Each row is one of 14 crystals of space group I-42m that contain oxygen, with its calculated mean nearest-neighbour distance and band gap. The method was PBEsol, and the program was Quantum ESPRESSO 7.5.

```
crystal     mean nearest-neighbour distance (Å)  band gap (eV)
Mg3BeO4                                    1.80           3.92
TiSn3O8                                    1.96           1.92
Hf2TiNbO8                                  1.97           0.19
LiScRu2O6                                  1.99           0.00
GaCd2AgO4                                  2.00           0.00
HfSn3O8                                    2.02           1.79
ZrSn3O8                                    2.02           1.85
KScRu2O6                                   2.03           0.00
RbScRu2O6                                  2.04           0.00
SrCaRu2O6                                  2.07           0.00
KLaTi2O6                                   2.08           1.97
LiLaSn2O6                                  2.13           2.19
Ba6SiGeO10                                 2.14           3.23
BaSrZr2O6                                  2.21           3.54
```

Down one group of the periodic table: TiSn3O8 1.92 eV, ZrSn3O8 1.85 eV, HfSn3O8 1.79 eV. The band gap falls at each step. No clear link between band gap and mean nearest-neighbour distance appears here. Averaged over the 4 crystals that contain ruthenium, the band gap is 0.00 eV. Over all other crystals it is 2.06 eV.